The table below lists 9 germanium-doped crystals with their change in volume per atom, substitution energy, distance to the site's neighbours and maximum gap near the Fermi level, all calculated with PBE in VASP.

```
crystal     crystal structure                                                                defect  change in volume (%)  substitution energy (eV)  mean distance to neighbours (Å)  max. gap near the Fermi level (eV)
Al5GaN6                    Cm                                            Ge-doped, cell of 24 atoms                  2.49                     4.640                             2.03                               2.813
Mg4Si3SnN8                 C2                                            Ge-doped, cell of 32 atoms                  1.38                     2.153                             1.90                               2.655
Al3GaO6                   R-3                                            Ge-doped, cell of 40 atoms                  1.34                     2.747                             2.09                               3.043
Al4SbAsP2               P-42m                                            Ge-doped, cell of 32 atoms                  0.96                     1.806                             2.49                               0.350
GaAlP2                    R3m                                            Ge-doped, cell of 28 atoms                  0.41                     2.122                             2.43                               1.565
AlInAs2                   R3m  Ge-doped, −1.2% biaxial strain in the (0001) plane, cell of 28 atoms                  0.20                     0.896                             2.54                               0.225
ScBiTeO2                 I4mm                                            Ge-doped, cell of 25 atoms                 −0.27                     0.070                             2.12                               0.611
AlGaInP3                 P3m1                                            Ge-doped, cell of 24 atoms                 −1.23                     0.970                             2.41                               0.954
B2SbAs                    R3m                                            Ge-doped, cell of 28 atoms                 −2.16                    −0.219                             2.10                               0.733
```

Ge-doped Al5GaN6 has the largest change in volume per atom of the table, 2.49 %. At the other end is Ge-doped B2SbAs, with −2.16 %. Crystals with a higher substitution energy mostly have a larger change in volume per atom as well, although this is a tendency rather than a strict rule. Not every pair follows this. Although Ge-doped Al3GaO6 has a higher substitution energy than Ge-doped Mg4Si3SnN8 (2.747 eV against 2.153 eV), its change in volume per atom is smaller (1.34 % against 1.38 %).

The defect energies are for neutral defects, with atoms exchanged with the pure elements.